## Films with (001) faces that contain germanium and their computed density of states near the Fermi level and work function

I calculated the density of states near the Fermi level and work function of 19 films with (001) faces that contain germanium with PBEsol, using VASP, and put the results in the table below.

```
crystal           crystal structure                     film  DOS within 0.2 eV of the Fermi level (states/eV per atom)  work function (eV)
Ir3SiGe2(001)                     –   9 Å, Si at the surface                                                      0.341               4.800
PtGe(001)                      Pnma                    6.1 Å                                                      0.430               4.686
CoPdGe2(001)                   P2_1                   14.6 Å                                                      0.561               4.588
Ge2SnSb3(001)                     –   9 Å, Ge at the surface                                                      0.592               4.563
Ti3Mo2Ge10(001)                   –  11 Å, Mo at the surface                                                      0.735               4.553
WMo2Si2Ge4(001)                C2/m                    6.2 Å                                                      0.676               4.530
GaIr3Ge2(001)                     –   9 Å, Ga at the surface                                                      0.502               4.494
NiGe(001)                      Pnma                   11.5 Å                                                      0.460               4.444
Ta3Si2Ge4(001)                 C222                   13.3 Å                                                      0.657               4.391
Pt4SiGe2Sn(001)                   –  11 Å, Sn at the surface                                                      0.263               4.366
CoNiSiGe(001)                P2_1/m                    5.9 Å                                                      0.673               4.357
Ta2W5Si5Ge3(001)                  –  12 Å, Ta at the surface                                                      0.449               4.314
Nb3W3Si8Ge4(001)                  –  12 Å, Ge at the surface                                                      0.490               4.312
TiRuGe(001)                  P4/nmm                   18.2 Å                                                      0.446               3.927
HfCuGe(001)                  I4/mmm                    6.7 Å                                                      0.362               3.726
ThGe2(001)                        –  10 Å, Th at the surface                                                      0.571               3.573
TiW2Si2Ge(001)                    –  12 Å, Ti at the surface                                                      0.724               3.403
Ba3Pt2Si3Ge(001)                  –  10 Å, Ge at the surface                                                      0.502               3.165
ZrTiSiGe(001)                P2_1/m                   13.6 Å                                                      0.700               2.887
```

Of all the entries, Ti3Mo2Ge10(001) comes out with the highest density of states near the Fermi level (0.735 states/eV per atom), while the lowest density of states near the Fermi level belongs to Pt4SiGe2Sn(001) (0.263 states/eV per atom). As far as I can tell, the density of states near the Fermi level doesn't follow the work function here, in either direction. I find almost equal work function values for Ta3Si2Ge4(001) and Pt4SiGe2Sn(001), 4.391 eV and 4.366 eV, but a clear gap in the density of states near the Fermi level, 0.657 states/eV per atom against 0.263 states/eV per atom.